## Table of Young's modulus, volume per atom and Debye temperature for crystals that contain tantalum

This table gives calculated Young's modulus, volume per atom and Debye temperature for 9 crystals that contain tantalum. The method is PBEsol, and the calculations were done in VASP.

\begin{tabular}{lrrrr}
\hline
crystal & structure & Young's modulus (GPa) & volume per atom (Å³) & elastic Debye temperature (K) \\
\hline
TaNbSb2 & Imm2 & 165.8 & 20.680 & 300 \\
TaNbP2O10 & P4mm & 172.3 & 12.058 & 537 \\
TaGe & rock salt & 175.7 & 17.568 & 302 \\
TaAl3Rh2 & P4mm & 194.6 & 14.408 & 392 \\
Ta2NbRu3 & P4/mmm & 218.6 & 15.580 & 328 \\
Sr2HfTaO6 & P4/mmm & 231.5 & 13.371 & 473 \\
TaMo & Cmmm & 231.6 & 16.365 & 326 \\
TaW3 & Cmmm & 347.2 & 16.115 & 350 \\
TaRe2 & I4/mmm & 378.5 & 15.544 & 361 \\
\hline
\end{tabular}

Crystals with a higher Debye temperature tend to have a smaller volume per atom. Not every crystal fits. TaW3 has the higher Debye temperature (350 K, against 328 K for Ta2NbRu3) but the larger volume per atom (16.115 Å³, against 15.580 Å³). At one end of the volume per atom column stands TaNbSb2 with 20.680 Å³. At the other end stands TaNbP2O10 with 12.058 Å³.